# Point defects in crystals that contain selenium: calculated distance to the site's neighbours and change in volume per atom

For each of the 9 point defects in crystals that contain selenium below, the distance to the site's neighbours and change in volume per atom were calculated with N12, using VASP 6.6.1.

```
crystal     crystal structure                                                                 defect  mean distance to neighbours (Å)  change in volume (%)
ScInSe2                   R3m                                             Br-doped, cell of 28 atoms                             2.78                 1.676
Cu2HgSnSe4              I-42m                                             Bi-doped, cell of 40 atoms                             2.76                 1.011
ZnCd5Se2S4                 Cm                                             Cl-doped, cell of 24 atoms                             2.75                 2.830
Cu2ZnSnSe4                I-4                                             Te-doped, cell of 32 atoms                             2.71                 0.881
InAgSe2                  R-3m                                             Al-doped, cell of 28 atoms                             2.56                −1.071
MgZnSe2                    Cm  Al-doped, +0.8% biaxial strain in the (10-10) plane, cell of 32 atoms                             2.45                 0.956
HgSe              zinc blende                                             Al-doped, cell of 32 atoms                             2.42                −0.683
Ga2CuAsSe2              I-4m2                                             Ge-doped, cell of 54 atoms                             2.39                −0.044
Cu2GeSe2S              Cmc2_1                                              N-doped, cell of 36 atoms                             1.95                −2.994
```

On the whole, the distance to the site's neighbours tends to be larger where the change in volume per atom is larger. The tendency does not hold for Ge-doped Ga2CuAsSe2 and Al-doped InAgSe2. Although Ge-doped Ga2CuAsSe2 has a larger change in volume per atom (−0.044 %, against −1.071 % for Al-doped InAgSe2), its distance to the site's neighbours of 2.39 Å is smaller than the 2.56 Å of Al-doped InAgSe2. Of the crystals listed, Br-doped ScInSe2 has the largest distance to the site's neighbours (2.78 Å) and N-doped Cu2GeSe2S the smallest (1.95 Å).